Calculated values only: volume per atom and density of 20 crystals of space group P-6m2 that contain germanium, obtained with VASP 6.6.1 at the PBE level. Unlike the other columns, the mean atomic mass needs no calculation, only the formula.

```
crystal,volume per atom (Å³),density (g/cm³),mean atomic mass (u)
Na6GeO,23.17,2.0,28.3
BaAlGe,28.68,4.6,79.0
Ti6CrGeC4,12.32,5.2,38.3
In6GeS,31.88,5.2,99.2
Ge2Sn,27.90,5.2,88.0
ZrTiGe2,19.11,6.2,71.1
Fe2GeP,12.77,7.0,53.8
YMn6GeSn5,17.29,8.0,83.4
Cu3Ge,13.54,8.1,65.8
MnFeNi2Ge2,12.46,8.3,62.2
LuGaGe,20.06,8.8,105.8
CdNi2Cu2Ge,13.55,8.8,71.6
CdNi2Ag2Ge,15.48,9.3,86.4
Hf3GeSn2,23.37,10.0,140.9
Ru4SiGe,13.85,10.1,84.2
Co2PdPtGe2,13.99,11.2,94.1
CdNi2Au2Ge,15.62,12.3,116.1
Ni2Pt2SiGe,13.33,12.6,101.4
LaIr3SiGe,17.58,12.9,136.0
Pt8SiGe3,15.87,15.7,150.6
```

The density ranges from 2.0 g/cm³ for Na6GeO to 15.7 g/cm³ for Pt8SiGe3. Crystals with a higher density mostly have a higher mean atomic mass as well, though not in every case. CdNi2Cu2Ge and In6GeS go against this: CdNi2Cu2Ge has the higher density (8.8 g/cm³ against 5.2 g/cm³), yet its mean atomic mass is lower, 71.6 u against 99.2 u. Why In6GeS is less dense than CdNi2Cu2Ge despite heavier atoms: more room per atom. Each atom takes 31.88 Å³ in In6GeS and 13.55 Å³ in CdNi2Cu2Ge. With density equal to mean atomic mass over volume per atom, this is the reason.